# Crystals of space group P-6m2, calculated degree of spin polarisation near the Fermi level and net spin moment per atom

Calculations with WC in SIESTA 5.4.2 were performed for 7 crystals of space group P-6m2, and the resulting degree of spin polarisation near the Fermi level and net spin moment per atom are collected in the table below. Prior to these calculations, all structures were relaxed with PBEsol.

| crystal | degree of spin polarisation (%) | net moment per atom (μB) |
|---|---|---|
| MnZnO2 | 80.02 | 1.235 |
| Co3Pd | 67.99 | 1.339 |
| Co3Ag | 66.12 | 1.212 |
| Co3Rh | 26.48 | 1.385 |
| HfTiN2 | 13.93 | 0.163 |
| Mn2BiAs | 4.08 | 1.522 |
| Ti4CrAlN2 | 0.56 | 0.301 |

Of the crystals listed, Mn2BiAs has the largest net spin moment per atom, at 1.522 μB, and HfTiN2 the smallest, at 0.163 μB. Within this table, the degree of spin polarisation near the Fermi level gives no clear indication of the net spin moment per atom. Taken together, the 3 crystals that contain cobalt give a mean net spin moment per atom of 1.312 μB, the remaining ones a mean of 0.805 μB.